The density and lattice parameter a shown below were not measured but calculated, with LDA in Quantum ESPRESSO, for 9 crystals of space group P3m1 that contain sulfur. The mean atomic mass in the table is not a result of the calculations. It follows directly from the chemical formula.

```json
[
  {"crystal": "Zn2TeS", "mean atomic mass (u)": 73, "density (g/cm³)": 5.3, "a (Å)": 3.99},
  {"crystal": "Cd2TeS", "mean atomic mass (u)": 96, "density (g/cm³)": 5.6, "a (Å)": 4.30},
  {"crystal": "BaHfS3", "mean atomic mass (u)": 82, "density (g/cm³)": 5.8, "a (Å)": 4.39},
  {"crystal": "Mo2SeS3", "mean atomic mass (u)": 61, "density (g/cm³)": 5.8, "a (Å)": 3.15},
  {"crystal": "Sn3TeSeS", "mean atomic mass (u)": 99, "density (g/cm³)": 6.3, "a (Å)": 4.20},
  {"crystal": "Nb4CS3", "mean atomic mass (u)": 60, "density (g/cm³)": 7.1, "a (Å)": 3.16},
  {"crystal": "Hg2TeS", "mean atomic mass (u)": 140, "density (g/cm³)": 8.1, "a (Å)": 4.34},
  {"crystal": "Hg3Te2S", "mean atomic mass (u)": 148, "density (g/cm³)": 8.1, "a (Å)": 4.42},
  {"crystal": "W2SeS3", "mean atomic mass (u)": 90, "density (g/cm³)": 8.5, "a (Å)": 3.16}
]
```

If we sort the table by lattice parameter a, Hg3Te2S comes out on top with 4.42 Å, and Mo2SeS3 sits at the bottom with 3.15 Å. The mean atomic mass and the lattice parameter a generally go up together here: where the mean atomic mass is higher, the lattice parameter a is usually larger too. Not every pair follows the trend, however. Sn3TeSeS has a higher mean atomic mass than BaHfS3, with 99 u compared with 82 u, but its lattice parameter a of 4.20 Å is smaller than the 4.39 Å of BaHfS3. It can also help to split the table into groups. The 5 crystals that contain tellurium have a mean lattice parameter a of 4.25 Å, while the rest have a mean of 3.46 Å.